Net spin moments per atom of crystals of space group P4_2/mnm

The table covers 10 crystals of space group P4_2/mnm. Its columns give the net spin moments per atom, as calculated with r2SCAN in VASP. Structure relaxation was done earlier, with PBE+U. The mean atomic mass is not a calculated result. It follows from the chemical formula.

| crystal | mean atomic mass (u) | net moment per atom (μB) |
|---|---|---|
| Ta2CoO6 | 57.43 | 0.3 |
| Ta2NiO6 | 57.40 | 0.2 |
| Ta2VO6 | 56.54 | 0.0 |
| Co2AgF6 | 37.75 | 0.8 |
| K2Zn4Fe2O7 | 37.56 | 0.0 |
| Fe2MoO6 | 33.74 | 0.0 |
| CoNi2F6 | 32.26 | 0.0 |
| K4Na2Ni2O5 | 30.75 | 0.0 |
| VCr2O6 | 27.88 | 0.6 |
| TiCr2O6 | 27.54 | 0.4 |

The mean atomic mass of Co2AgF6 and K2Zn4Fe2O7 is nearly the same (37.75 u and 37.56 u). Their net spin moment per atom values, 0.8 μB and 0.0 μB, are clearly apart. The net spin moment per atom does not follow the mean atomic mass in any clear way here.